## Shear modulus and volume per atom for a set of crystals that contain silicon: calculated values

Listed below are 10 crystals that contain silicon together with their shear modulus and volume per atom. Each value is the result of a MACE-MPA-0 calculation performed in MACE 0.3.16.

```
crystal              shear modulus (GPa)  volume per atom (Å³)
VSi2 (I4/mmm)                      117.1                 12.68
Mg4SiGeSn2O12 (R3)                 102.2                 10.39
ScNbSi2 (Pmc2_1)                    87.8                 16.34
CaZrCo4Si4 (C2/m)                   80.7                 14.20
MnFeW2Si4 (Pmm2)                    65.4                 13.10
La2Fe3Ru3Si4 (P2/m)                 57.9                 16.14
Pt6SiGe3 (C2/m)                     53.9                 16.07
FeCoSi4 (Fd-3m)                     41.9                 13.01
GdYSi4 (I-4m2)                      36.2                 19.13
Si9Sn2C (P3)                        30.5                 20.46
```

A higher shear modulus mostly goes together with a smaller volume per atom in this table. Not every pair follows the trend, however. ScNbSi2 has a higher shear modulus than FeCoSi4, with 87.8 GPa compared with 41.9 GPa, but its volume per atom of 16.34 Å³ is larger than the 13.01 Å³ of FeCoSi4. The shear modulus ranges from 30.5 GPa for Si9Sn2C to 117.1 GPa for VSi2.